## Maximum zone-centre phonon frequency without LO shift and elastic constant C44 for a set of crystals of space group I-4m2

This table holds 8 crystals of space group I-4m2. Each row gives the maximum zone-centre phonon frequency without LO shift and elastic constant C44, calculated with SevenNet-0 in SevenNet 0.13.0.

\begin{tabular}{lrr}
\hline
crystal & max. phonon at Γ, no LO shift (cm⁻¹) & C44 (GPa) \\
\hline
InNiAu2 & 136 & 2.38 \\
Ge5SnPb4 & 181 & 9.47 \\
Hf2SiSnO8 & 911 & 38.69 \\
HfMoCN & 645 & 52.47 \\
CoNiCuRu & 227 & 57.33 \\
MgZn4O5 & 590 & 64.17 \\
ScAl2N3 & 720 & 89.09 \\
La3Si2N3O4 & 993 & 113.21 \\
\hline
\end{tabular}

Crystals with a higher elastic constant C44 mostly have a higher maximum zone-centre phonon frequency without LO shift as well. An exception is MgZn4O5 against Hf2SiSnO8: MgZn4O5 has the higher elastic constant C44 of the two (64.17 GPa against 38.69 GPa), yet its maximum zone-centre phonon frequency without LO shift of 590 cm⁻¹ is lower than that of Hf2SiSnO8 (911 cm⁻¹). InNiAu2 shows the lowest elastic constant C44, 2.38 GPa. La3Si2N3O4 shows the highest, 113.21 GPa.